# Table of electron affinity and band gap for films with (110) faces

The table contains 9 films with (110) faces together with their electron affinity and band gap, which were calculated with r2SCAN+D3(BJ) in GPAW 26.7.0. For the geometry, structures that had previously been relaxed with PBEsol were used.

| crystal | crystal structure | film | electron affinity (eV) | band gap (eV) |
|---|---|---|---|---|
| LuAuSn(110) | half-Heusler | 4.6 Å | 3.609 | 0.28 |
| HgTe(110) | zinc blende | 11.5 Å | 4.299 | 0.72 |
| GaAgTe2(110) | I-42d | 11.1 Å | 3.853 | 1.58 |
| CsBr(110) | CsCl type | 9.0 Å | 0.755 | 4.67 |
| SiC(110) | zinc blende | 4.6 Å, H-capped | 2.349 | 3.11 |
| LiI(110) | – | 10 Å, Li at the surface | 1.676 | 4.26 |
| Li3Ag2I5(110) | – | 10 Å, Ag at the surface | 3.807 | 2.27 |
| Na2BrCl(110) | P4/mmm | 14.4 Å | 1.387 | 5.47 |
| CuCl(110) | zinc blende | 9.4 Å | 3.956 | 1.45 |

Crystals with a larger electron affinity tended to have a smaller band gap. This did not hold for GaAgTe2(110) and LuAuSn(110). The electron affinity of GaAgTe2(110) was larger, 3.853 eV against 3.609 eV, yet its band gap was larger, 1.58 eV against 0.28 eV.